Calculated values of the density of states near the Fermi level, density, formation energy and lattice parameter a for 16 crystals of space group P3m1 that contain arsenic are collected in the table. The calculations used PBE in Quantum ESPRESSO. Compared with measurement, PBE usually gives slightly larger volumes and therefore slightly lower densities.

```
crystal       DOS within 0.2 eV of the Fermi level (states/eV per atom)  density (g/cm³)  formation energy (eV/atom)   a (Å)
Ga4Sb3As                                                          0.036             5.25                      -0.175  4.3041
In2BAs3                                                           0.068             5.30                       0.157  4.0668
Ga3AsPN                                                           0.088             4.91                      -0.164  3.7407
AlGa2BAs2N2                                                       0.092             4.93                      -0.179  3.4418
In3AsPN                                                           0.127             5.44                       0.033  4.0555
Ga4AsN3                                                           0.129             5.75                      -0.185  3.3941
Ga2AsN                                                            0.132             5.47                      -0.049  3.6431
InBAs2                                                            0.168             5.42                       0.276  3.8291
Al3AsN2                                                           0.175             3.65                      -0.696  3.3225
AlGa2InAs2N2                                                      0.188             5.18                      -0.001  3.6696
AlGa2SbAs2N2                                                      0.200             5.43                      -0.047  3.3333
Hg2AsBr                                                           0.305             7.91                      -0.060  4.2209
NiHgAsBr                                                          0.321             7.18                      -0.157  3.7333
ZnGeAsN                                                           0.537             5.45                       0.322  3.5443
ZrHfAsC                                                           0.671             9.07                      -0.833  3.4309
Ru2Mo2As3C                                                        1.007             9.18                       0.133  3.0873
```

A higher density of states near the Fermi level mostly goes with a higher density in this table. Compare Al3AsN2 with In2BAs3. The density of states near the Fermi level of Al3AsN2 is higher (0.175 states/eV per atom against 0.068 states/eV per atom), while its density is lower (3.65 g/cm³ against 5.30 g/cm³). A second exception involves AlGa2InAs2N2 and In3AsPN. AlGa2InAs2N2 has the higher density of states near the Fermi level (0.188 states/eV per atom against 0.127 states/eV per atom), yet its density of 5.18 g/cm³ is lower than the 5.44 g/cm³ found for In3AsPN. Ru2Mo2As3C has the highest density of states near the Fermi level in the table, 1.007 states/eV per atom, and Ga4Sb3As the lowest, 0.036 states/eV per atom. For the 7 crystals that contain gallium, the density of states near the Fermi level averages 0.124 states/eV per atom. The other crystals average 0.375 states/eV per atom.